## Crystals that contain aluminium: elastic constant C11, maximum zone-centre phonon frequency without LO shift and Debye temperature

In this section I turn to 7 crystals that contain aluminium. Their elastic constant C11, maximum zone-centre phonon frequency without LO shift and Debye temperature, as listed below, come from calculations with MACE-MPA-0 that I carried out in MACE 0.3.16.

| crystal | structure | C11 (GPa) | max. phonon at Γ, no LO shift (cm⁻¹) | elastic Debye temperature (K) |
|---|---|---|---|---|
| Al2Pt | antifluorite | 153 | 282.7 | 279 |
| YScAl2O6 | P-3m1 | 253 | 790.0 | 672 |
| TiAlCuRh | F-43m | 185 | 282.5 | 353 |
| MnAlFeAu | F-43m | 168 | 270.9 | 289 |
| Al2Ni | antifluorite | 172 | 302.1 | 476 |
| Al5SbP4 | I-4 | 134 | 404.9 | 454 |
| Ga3AlN4 | P3m1 | 312 | 744.3 | 644 |

Of the crystals in the table, YScAl2O6 has the highest maximum zone-centre phonon frequency without LO shift, 790.0 cm⁻¹, and MnAlFeAu the lowest, 270.9 cm⁻¹. I find that Debye temperature and maximum zone-centre phonon frequency without LO shift tend to rise together: where the Debye temperature is higher, the maximum zone-centre phonon frequency without LO shift is usually higher as well. A counterexample: TiAlCuRh (Debye temperature 353 K, maximum zone-centre phonon frequency without LO shift 282.5 cm⁻¹) and Al2Pt (Debye temperature 279 K, maximum zone-centre phonon frequency without LO shift 282.7 cm⁻¹). The Debye temperature of TiAlCuRh is higher, yet its maximum zone-centre phonon frequency without LO shift is lower.